### Lattice parameter a and band gap for a set of crystals of space group P-43m that contain arsenic

Below are the lattice parameter a and band gap of 6 crystals of space group P-43m that contain arsenic. The values come from PBE calculations done in Quantum ESPRESSO 7.5, not from measurement. Unlike the other columns, the mean atomic mass is simply worked out from the formula.

```json
[
  {"crystal": "Ga3InAs4", "a (Å)": 5.86, "mean atomic mass (u)": 77.96, "band gap (eV)": 0.000},
  {"crystal": "Ga4SbAs3", "a (Å)": 5.87, "mean atomic mass (u)": 78.18, "band gap (eV)": 0.000},
  {"crystal": "Al4SbAs3", "a (Å)": 5.86, "mean atomic mass (u)": 56.81, "band gap (eV)": 0.738},
  {"crystal": "B4SbAs3", "a (Å)": 4.94, "mean atomic mass (u)": 48.72, "band gap (eV)": 1.036},
  {"crystal": "B4Sb3As", "a (Å)": 5.16, "mean atomic mass (u)": 60.43, "band gap (eV)": 0.832},
  {"crystal": "In4SbAs3", "a (Å)": 6.31, "mean atomic mass (u)": 100.73, "band gap (eV)": 0.000}
]
```

As a rule, the lattice parameter a tends to be smaller where the band gap is larger.

With PBE, calculated band gaps usually come out smaller than measured values.